A table of Debye temperature and minimum optical phonon frequency for crystals of space group Pnma

We calculated the Debye temperature and minimum optical phonon frequency of 14 crystals of space group Pnma with PET-OMAD-S, using UPET 0.3.1, and list them in the table. The mean atomic mass needs no calculation of the crystal, since it follows from the formula alone.

```
crystal,elastic Debye temperature (K),mean atomic mass (u),min. optical phonon at Γ (cm⁻¹)
TiO2,398.0,27,50
Mg2Ge,310.6,40,52
BaH2,236.4,46,58
LaGe,223.3,106,69
SrH2,362.8,30,78
TiPtSi,401.2,90,79
HfPtSi,340.4,134,79
ZrPtSi,385.5,105,83
CaF2,433.0,26,84
Ca2Si,354.1,36,96
ScPdSi,424.8,60,102
HfPdSi,378.2,104,104
MoP,544.6,63,176
TiB,885.4,29,254
```

Among these crystals, LaGe has the lowest Debye temperature, 223.3 K, and TiB the highest, 885.4 K. On the whole, the Debye temperature is higher where the minimum optical phonon frequency is higher, although the rule is not strict. Not every pair fits, however. Compared with TiO2, HfPtSi has the higher minimum optical phonon frequency, 79 cm⁻¹ against 50 cm⁻¹, and still its Debye temperature of 340.4 K is lower than the 398.0 K of TiO2. A mean Debye temperature of 561.5 K belongs to the 3 crystals that contain titanium, and one of 363.1 K to all the others. Going down the group in the series TiPtSi 401.2 K, ZrPtSi 385.5 K, HfPtSi 340.4 K, the Debye temperature decreases steadily.